## Computed lattice parameter a, band gap and density across crystals of space group R-3m that contain tellurium

I run optB88-vdW calculations in CP2K 2026.2 for 13 crystals of space group R-3m that contain tellurium, and the table shows the resulting lattice parameter a, band gap and density. The mean atomic mass is not a calculated result. It follows from the formula alone.

| crystal | mean atomic mass (u) | a (Å) | band gap (eV) | density (g/cm³) |
|---|---|---|---|---|
| HgPbTe2 | 165.7 | 4.555 | 0.000 | 8.317 |
| PbBi2Te4 | 162.2 | 4.552 | 0.538 | 7.314 |
| Bi4Te5Se | 155.3 | 4.452 | 0.283 | 7.226 |
| Pb2TeSe | 155.2 | 4.570 | 0.608 | 7.647 |
| LaTlTe2 | 149.6 | 4.669 | 0.938 | 6.427 |
| CsLaTe2 | 131.8 | 4.759 | 1.516 | 5.015 |
| SnSb2Te4 | 124.7 | 4.452 | 0.198 | 5.975 |
| In2Te3 | 122.5 | 4.374 | 0.000 | 6.256 |
| Sn2TeSe | 111.0 | 4.470 | 0.000 | 5.859 |
| KLaTe2 | 108.3 | 4.701 | 1.436 | 4.617 |
| Nb4Te3 | 107.8 | 3.507 | 0.000 | 7.991 |
| Y4Te3 | 105.5 | 4.176 | 0.000 | 5.723 |
| Y2TeSe | 96.1 | 4.217 | 0.000 | 5.965 |

As a rule, though not a strict one, a crystal with a larger band gap also has a larger lattice parameter a. Bi4Te5Se and HgPbTe2 go against this: Bi4Te5Se has the larger band gap (0.283 eV against 0.000 eV), yet its lattice parameter a is smaller, 4.452 Å against 4.555 Å. The mean lattice parameter a is 4.710 Å among the crystals that contain lanthanum (there are 3) and 4.332 Å among the others.